For 15 point defects in crystals that contain gallium, defect formation energy and maximum shift of a host atom were calculated with MACE-MPA-0+D3(BJ), using MACE 0.3.16.

| crystal | crystal structure | defect | defect formation energy (eV) | max. shift of a host atom (Å) |
|---|---|---|---|---|
| GaInSeS | P-6m2 | Se-on-S antisite, cell of 32 atoms | 0.1 | 0.047 |
| Ga4InP5 | Imm2 | In-on-Ga antisite (site 2 of 2), cell of 30 atoms | 0.6 | 0.147 |
| Ga4InSb5 | R3m | Ga vacancy (site 4 of 4), cell of 29 atoms | 1.1 | 1.989 |
| Ga2O3 | C2/m | O vacancy (site 3 of 3), cell of 29 atoms | 1.4 | 0.385 |
| Ga4GeO8 | C2/m | O interstitial, cell of 27 atoms | 1.8 | 0.843 |
| AlGaIn6N8 | P3m1 | N vacancy (site 1 of 4), cell of 31 atoms | 2.0 | 0.370 |
| Ga2TeSe | P-6m2 | Te vacancy, cell of 31 atoms | 2.1 | 0.504 |
| GaInSe2 | P3m1 | Se vacancy (site 1 of 6), cell of 35 atoms | 2.9 | 0.201 |
| GaIn2P3 | P3m1 | In vacancy (site 2 of 2), cell of 23 atoms | 2.9 | 0.332 |
| Ga4TeSeS2 | P3m1 | S vacancy (site 1 of 2), cell of 31 atoms | 3.1 | 0.249 |
| GaInO3 | R-3 | In interstitial, cell of 41 atoms | 4.4 | 0.421 |
| AlGaIn2O6 | P-6m2 | O vacancy (next to 1 Ga and 3 In), cell of 29 atoms | 5.0 | 0.240 |
| Mg2AlGa3O8 | Cm | O vacancy (site 6 of 6), cell of 27 atoms | 5.4 | 0.390 |
| Al2Ga3InN6 | P3m1 | Ga vacancy (site 2 of 3), cell of 35 atoms | 7.0 | 0.291 |
| Ga2InN3 | P6_3mc | Ga vacancy (site 1 of 2), cell of 35 atoms | 7.0 | 0.379 |

Between the defect formation energy and the maximum shift of a host atom of these crystals no clear connection appears. Among the 3 crystals that contain nitrogen, the mean defect formation energy is 5.3 eV. Among the others it is 2.6 eV. The defects carry no charge. Atoms removed or added are exchanged with the pure elements.